Crystals of three elements: band gaps

The table lists the band gaps of 11 crystals of three elements, calculated with HSE06@PBE in GPAW 26.7.0. Structures come from an earlier relaxation with r2SCAN. The column for mean atomic mass is taken from the formula of each crystal rather than calculated.

| crystal | band gap (eV) | mean atomic mass (u) |
|---|---|---|
| NaGeI3 (R3m) | 1.455 | 95 |
| InCdBr3 (Pnma) | 2.803 | 93 |
| CsCaBr3 (cubic perovskite) | 5.571 | 83 |
| ZrHf3O8 (P-42m) | 6.422 | 63 |
| Na2HgO2 (I4/mmm) | 3.091 | 56 |
| LuNbO4 (P-4m2) | 3.927 | 55 |
| Cs2CO3 (P6_3/mcm) | 5.081 | 54 |
| TaNbO5 (I4mm) | 3.175 | 51 |
| MgSnO2 (P2_1/m) | 2.668 | 44 |
| GeS2O6 (P2_1/c) | 4.848 | 26 |
| LiHS (Ama2) | 4.587 | 13 |

We see no clear link between the band gap and the mean atomic mass among these crystals.